For 10 point defects in crystals that contain selenium, the table gives maximum gap near the Fermi level and substitution energy. The values come from r2SCAN+D3(BJ) calculations that I run in VASP 6.6.1.

```
crystal    crystal structure                      defect  max. gap near the Fermi level (eV)  substitution energy (eV)
Sb2TeSe2                 R3m  Si-doped, cell of 35 atoms                               0.441                     2.224
SnSeS                   P2/m   P-doped, cell of 24 atoms                               0.589                     2.046
PtSnSe2S2                 Pm   P-doped, cell of 24 atoms                               0.475                     1.668
Mo3TeSeS4                 Cm  Br-doped, cell of 45 atoms                               0.880                     1.666
GaSe                     R3m  As-doped, cell of 28 atoms                               1.024                     1.527
GaIn2Se3                  P1  Cd-doped, cell of 36 atoms                               0.761                     0.949
Ga3InSe4                P3m1  Te-doped, cell of 32 atoms                               1.080                     0.564
InSe                P6_3/mmc  Mn-doped, cell of 32 atoms                               0.525                     0.489
Sb2Te2Se                R-3m   S-doped, cell of 65 atoms                               0.221                    -0.009
SnSe2              CdI2 type  Lu-doped, cell of 27 atoms                               0.620                    -2.709
```

Lu-doped SnSe2 has the lowest substitution energy, -2.709 eV, and Si-doped Sb2TeSe2 the highest, 2.224 eV. Here the substitution energy and the maximum gap near the Fermi level seem unrelated, at least in any way the table makes clear.

These are neutral defects, and the energies count atoms as exchanged with the pure elements.